11 elemental crystals, bulk modulus, elastic constant C44 and mean nearest-neighbour distance. All values calculated with RPBE in SIESTA.

```
crystal	bulk modulus (GPa)	C44 (GPa)	mean nearest-neighbour distance (Å)
Ca (fcc)	23.32	19.10	3.912
Mg (fcc)	30.50	20.97	3.232
Sn (diamond)	32.11	24.84	2.922
Sc (bcc)	50.84	32.34	3.218
Ge (diamond)	59.97	48.70	2.547
Si (diamond)	86.46	77.00	2.384
Cu (fcc)	121.18	75.85	2.597
Nb (bcc)	165.65	16.74	2.886
Ta (bcc)	195.65	79.63	2.894
Mo (bcc)	257.06	102.93	2.753
C (diamond)	416.90	550.06	1.559
```

Crystals with a higher elastic constant C44 mostly have a higher bulk modulus as well. One exception: Sc, with elastic constant C44 32.34 GPa, has a bulk modulus of 50.84 GPa, while Nb, with elastic constant C44 16.74 GPa, has 165.65 GPa. So Sc has the higher elastic constant C44 but its bulk modulus is lower.